# The maximum gap near the Fermi level and outward shift of the neighbours of titanium vacancies

For 12 titanium vacancies I calculated the maximum gap near the Fermi level and outward shift of the neighbours with PBE, running the calculations in the unnamed code. The results are in the table that follows.

| crystal | crystal structure | defect | max. gap near the Fermi level (eV) | mean outward shift of neighbours (Å) |
|---|---|---|---|---|
| ZrHfTi2O8 | I-4 | Ti vacancy (site 2 of 2), cell of 23 atoms | 2.5 | 0.184 |
| BaTiO3 | Cmm2 | Ti vacancy, +2.4% biaxial strain in the (110) plane, cell of 29 atoms | 2.2 | 0.316 |
| TiO2 | C2/m | Ti vacancy (6-fold site), cell of 35 atoms | 2.1 | 0.161 |
| Ba4Ti2PtO10 | Cmce | Ti vacancy, cell of 33 atoms | 2.0 | 0.199 |
| TiGaCl6 | – | Ti vacancy, sheet, cell of 31 atoms | 2.0 | 0.245 |
| ZrTi3O8 | C222 | Ti vacancy (site 1 of 2), cell of 35 atoms | 1.8 | 0.363 |
| La4Ti5Te3O24 | P1 | Ti vacancy (site 1 of 5), cell of 35 atoms | 1.8 | 0.231 |
| Ba2TiPbO6 | P4mm | Ti vacancy, cell of 39 atoms | 1.4 | 0.150 |
| BaTi2PbO6 | Imm2 | Ti vacancy, cell of 29 atoms | 1.3 | 0.278 |
| NaTi2BiO6 | R3 | Ti vacancy (6-fold site), cell of 29 atoms | 1.2 | 0.290 |
| TiSiC2 | Cm | Ti vacancy (site 5 of 5), cell of 39 atoms | 0.5 | 0.376 |
| Ti2AlNi2P | R3m | Ti vacancy (10-fold site), cell of 23 atoms | 0.3 | −0.032 |

If I sort the crystals by outward shift of the neighbours, the maximum gaps near the Fermi level show no clear pattern along the list. I find the largest outward shift of the neighbours for the Ti vacancy in TiSiC2, 0.376 Å, and the smallest for the Ti vacancy in Ti2AlNi2P, −0.032 Å.